Minimum direct gap, lattice parameter a and density in a set of crystals with the wurtzite structure

The following table gives the minimum direct gap, lattice parameter a and density for 10 crystals with the wurtzite structure. The values are results of PW91 calculations run in GPAW. The mean atomic mass is obtained from the formula of each compound and is therefore not an outcome of the calculations.

```
crystal  minimum direct gap (eV)   a (Å)  mean atomic mass (u)  density (g/cm³)
ZnTe                       1.116  4.3459                 96.49            5.479
MgTe                       2.401  4.5986                 75.95            3.681
CdS                        1.081  4.1836                 72.23            4.648
ZnSe                       1.182  4.0411                 72.18            5.108
MgSe                       2.570  4.2504                 51.64            3.199
GaP                        1.259  3.9051                 50.35            3.937
ZnS                        2.058  3.8400                 48.72            4.023
ZnO                        0.768  3.2710                 40.69            5.524
MgS                        3.387  4.0480                 28.18            2.035
MgO                        3.465  3.3117                 20.15            2.758
```

- The largest lattice parameter a in the table belongs to MgTe (4.5986 Å), whereas the smallest lattice parameter a is found for ZnO (3.2710 Å).
- As a rule, though not without exceptions, a higher mean atomic mass is accompanied by a larger lattice parameter a.
- Against this tendency, GaP has a higher mean atomic mass than MgS (50.35 u and 28.18 u) but a smaller lattice parameter a (3.9051 Å and 4.0480 Å).
- Descending one group of the periodic table in the series MgO 3.3117 Å, MgS 4.0480 Å, MgSe 4.2504 Å, MgTe 4.5986 Å, the lattice parameter a increases at every step.

As is usual for PW91, the volumes are expected to be slightly larger than measured ones and the densities slightly smaller.